Calculated gap between filled and empty levels, defect formation energy and outward shift of the neighbours for point defects in crystals that contain zinc

The table below lists the gap between filled and empty levels, defect formation energy and outward shift of the neighbours of 10 point defects in crystals that contain zinc, which I calculated with PBEsol in VASP.

```
crystal    crystal structure                                                                       defect  gap between filled and empty levels (eV)  defect formation energy (eV)  mean outward shift of neighbours (Å)
MgZnSe2                  R3m                                          Mg-on-Zn antisite, cell of 28 atoms                                      1.75                         −1.15                                   0.1
Zn2CdSeS2               Imm2                                          Zn-on-Cd antisite, cell of 30 atoms                                      1.20                         −0.31                                  −0.2
ZnCdSe2                  R3m  Cd-on-Zn antisite, +2% biaxial strain in the (0001) plane, cell of 28 atoms                                      0.65                          0.02                                   0.2
ZnSnN2                   R3m                                          Sn-on-Zn antisite, cell of 28 atoms                                      0.00                          0.70                                   0.0
Zn3SeS2                 P3m1                             S-on-Zn antisite (site 5 of 6), cell of 36 atoms                                      1.12                          3.35                                   0.1
Zn4CdSe5                 R3m                                   Se vacancy (site 3 of 5), cell of 29 atoms                                      1.02                          3.57                                  −0.3
Mg3ZnO4                 C2/m                                                 Zn vacancy, cell of 31 atoms                                      0.00                          5.19                                   0.1
ZnCdSn2O6                 R3                                                 Cd vacancy, cell of 39 atoms                                      0.00                          5.67                                   0.1
MgZn2O3                I-4m2                                                 Zn vacancy, cell of 29 atoms                                      0.00                          5.85                                   0.2
Zn2GeSnO6                 R3                                                 Sn vacancy, cell of 39 atoms                                      0.00                          9.33                                   0.1
```

The 5 crystals that contain selenium have a mean gap between filled and empty levels of 1.15 eV, the others one of 0.00 eV. As a rule in this table, a higher defect formation energy goes together with a smaller gap between filled and empty levels. I note the S-on-Zn antisite in Zn3SeS2 against the Cd-on-Zn antisite in ZnCdSe2 as an exception: the defect formation energy is 3.35 eV vs. 0.02 eV, so the defect formation energy of the S-on-Zn antisite in Zn3SeS2 is higher, while its gap between filled and empty levels, 1.12 eV, is larger than the 0.65 eV I get for the Cd-on-Zn antisite in ZnCdSe2.

I treat the defects as neutral and take the energies for exchange of atoms with the pure elements.